Calculated work function and density of states near the Fermi level for films with (0001) faces

This table covers 21 films with (0001) faces. Their work function and density of states near the Fermi level come from PBEsol calculations run in Quantum ESPRESSO. Structures come from a prior relaxation with PBE.

\begin{tabular}{lrrrr}
\hline
crystal & crystal structure & film & work function (eV) & DOS within 0.2 eV of the Fermi level (states/eV per atom) \\
\hline
Pd(0001) & hcp & 4.6 Å & 5.4 & 2.39 \\
Pt2Rh(0001) & – & 14 Å, Pt at the surface & 5.7 & 2.04 \\
AuPtRh(0001) & – & 14 Å, Au at the surface & 5.3 & 1.60 \\
Fe3Ni2(0001) & – & 8 Å, Fe at the surface & 3.9 & 1.40 \\
Ti(0001) & P6/mmm & 10.4 Å & 3.7 & 1.40 \\
Ru(0001) & hcp & 4.3 Å & 5.1 & 1.38 \\
Cs(0001) & hcp & 13.2 Å & 2.1 & 1.24 \\
Mn3Ir(0001) & – & 8 Å, Mn at the surface & 5.1 & 1.22 \\
Fe2Ni2W(0001) & – & 8 Å, W at the surface & 3.8 & 1.18 \\
Ti2O3(0001) & R-3c & 9.3 Å & 3.2 & 1.04 \\
Ir2Ru(0001) & CdI2 type & 20.1 Å & 5.4 & 1.02 \\
Mg3Mn3Ir2(0001) & – & 8 Å, Mg at the surface & 4.2 & 1.01 \\
Mn3Al3Ir2(0001) & – & 8 Å, Al at the surface & 4.7 & 0.96 \\
Tl(0001) & hcp & 5.6 Å & 3.8 & 0.94 \\
Co(0001) & hcp & 18.1 Å & 5.1 & 0.88 \\
TaSi2(0001) & P6\_222 & 11.0 Å & 4.3 & 0.74 \\
Al3Ni2(0001) & – & 12 Å, Ni at the surface & 4.7 & 0.61 \\
Ga3Ni2(0001) & P-3m1 & 4.9 Å & 4.7 & 0.57 \\
Ag(0001) & R-3m & 21.8 Å & 4.6 & 0.31 \\
Ag2Au(0001) & CdI2 type & 21.7 Å & 4.7 & 0.30 \\
Sn3H(0001) & – & 12 Å, H-capped, H at the surface & 4.5 & 0.03 \\
\hline
\end{tabular}

The work function and the density of states near the Fermi level vary here without an evident connection. The highest density of states near the Fermi level in the table belongs to Pd(0001), at 2.39 states/eV per atom, and the lowest to Sn3H(0001), at 0.03 states/eV per atom.